### Table of crystals of space group Fd-3m with their volume per atom, maximum atomic spin moment and formation energy

Each row of the table belongs to one of 13 crystals of space group Fd-3m and shows its volume per atom, maximum atomic spin moment and formation energy, as VASP calculates them with PBE.

```
crystal,volume per atom (Å³),max. spin moment of an atom (μB),formation energy (eV/atom)
V3Ag3B,15.08,0.0,0.251
Cr6Co6B,10.76,0.0,0.117
Mn7Zn6Ge2,14.24,3.0,0.075
CoRh,12.80,1.9,0.068
Li3Mn2Si,15.62,2.8,-0.001
Ta4Cr2B,14.99,0.0,-0.137
Nb4Co2B,14.71,0.6,-0.177
Al3Ni2Ge,13.91,0.0,-0.302
Nb3Mn2Si,14.85,0.5,-0.324
Ta6Ni6C,13.49,0.0,-0.356
Ta4Fe2C,14.21,1.3,-0.358
TaNb3Ni2C,14.38,0.0,-0.378
Nb3Co2Si,14.58,0.0,-0.378
```

Splitting the table, we find a mean formation energy of -0.364 eV/atom for the 3 crystals that contain carbon and of -0.081 eV/atom for all others. We find no clear pattern between the maximum atomic spin moment and the formation energy in these crystals.

Measured volumes are usually slightly smaller than those from PBE, so its densities are usually slightly too low.